## How crystals that contain nitrogen compare: volume per atom, effective electron mass and effective hole mass

The table lists 8 crystals that contain nitrogen. For each one it gives the volume per atom, effective electron mass and effective hole mass. All values were calculated with PBE in VASP.

| crystal | structure | volume per atom (Å³) | electron mass (mₑ) | hole mass (mₑ) |
|---|---|---|---|---|
| Al2Ga2P3N | Cm | 17.92 | 0.2 | 0.32 |
| Sc3In3B2N8 | P3m1 | 13.15 | 0.2 | 0.48 |
| Hf5GeN8 | R-3m | 12.91 | 0.3 | 0.63 |
| Sc2Al3GaN6 | P-1 | 9.82 | 0.3 | 0.37 |
| Cs2CdFeGe6N6 | Fm-3m | 30.89 | 0.6 | 0.94 |
| Y3Sc4GaN8 | Pm | 12.66 | 0.2 | 0.42 |
| HfInN2F | P-6m2 | 14.33 | 0.1 | 0.13 |
| SiGeSN2 | Cm | 15.13 | 0.5 | 1.52 |

There is no obvious pattern between the volume per atom and the effective electron mass in these data. Group the crystals by whether they contain scandium. The 3 that do have a mean volume per atom of 11.88 Å³. The others have 18.24 Å³. Cs2CdFeGe6N6 has the largest volume per atom in the table, at 30.89 Å³. Sc2Al3GaN6 has the smallest, at 9.82 Å³.